The table lists mean nearest-neighbour distance and formation energy for 8 crystals of three elements. All values were calculated with PET-MAD-S 1.6 in UPET.

```
crystal	structure	mean nearest-neighbour distance (Å)	formation energy (eV/atom)
AlCu2Ag3	P2/m	2.7076	0.059
Zn3Te2Se	C222	2.5394	-0.671
LiCuPd2	Heusler	2.5747	-0.300
Rb2Pd3S4	Fddd	2.6230	-0.889
In5Ag2Sn	P4mm	3.0669	0.022
MgBe2N2	P-3m1	1.8497	-1.230
TiTaC2	P4/mmm	2.2020	-0.948
BaCa2F6	P-3m1	2.3641	-4.201
```

The trend is positive. A larger mean nearest-neighbour distance usually comes with a higher formation energy. Rb2Pd3S4 and Zn3Te2Se form an exception. Rb2Pd3S4 has a larger mean nearest-neighbour distance (2.6230 Å against 2.5394 Å). Its formation energy is lower all the same (-0.889 eV/atom against -0.671 eV/atom).